Here we compare 7 point defects in crystals that contain tin. For each one the table gives the change in volume per atom and distance to the site's neighbours. The values come from PBEsol calculations in GPAW.

```json
[
  {"crystal": "Si3Ge2SnC2", "crystal structure": "Pmm2", "defect": "P-doped, cell of 32 atoms", "change in volume (%)": 3.963, "mean distance to neighbours (Å)": 2.297},
  {"crystal": "SiGe2Sn", "crystal structure": "Pmm2", "defect": "25% P", "change in volume (%)": 0.337, "mean distance to neighbours (Å)": 2.542},
  {"crystal": "GeSnTeSe", "crystal structure": "Pmm2", "defect": "12.5% Cu, −0.75% biaxial strain in the (001) plane", "change in volume (%)": -0.265, "mean distance to neighbours (Å)": 2.631},
  {"crystal": "Si3Sn", "crystal structure": "R3m", "defect": "As-doped, +3% biaxial strain in the (0001) plane, cell of 28 atoms", "change in volume (%)": -0.275, "mean distance to neighbours (Å)": 2.618},
  {"crystal": "RbSn2AsBr2", "crystal structure": "P-6m2", "defect": "Se-doped, cell of 24 atoms", "change in volume (%)": -1.134, "mean distance to neighbours (Å)": 3.209},
  {"crystal": "Ge5Sn7", "crystal structure": "Cm", "defect": "14.3% As", "change in volume (%)": -2.167, "mean distance to neighbours (Å)": 2.584},
  {"crystal": "SnTe2", "crystal structure": "Pa-3", "defect": "As-doped, cell of 24 atoms", "change in volume (%)": -2.903, "mean distance to neighbours (Å)": 2.785}
]
```

As-doped SnTe2 shows the smallest change in volume per atom, −2.903 %. P-doped Si3Ge2SnC2 shows the largest, 3.963 %. The change in volume per atom and the distance to the site's neighbours tend to move in opposite directions. A larger change in volume per atom usually goes with a smaller distance to the site's neighbours. An exception is GeSnTeSe with 12.5% Cu against Ge5Sn7 with 14.3% As. Its change in volume per atom is larger (−0.265 % against −2.167 %), yet its distance to the site's neighbours is larger (2.631 Å against 2.584 Å).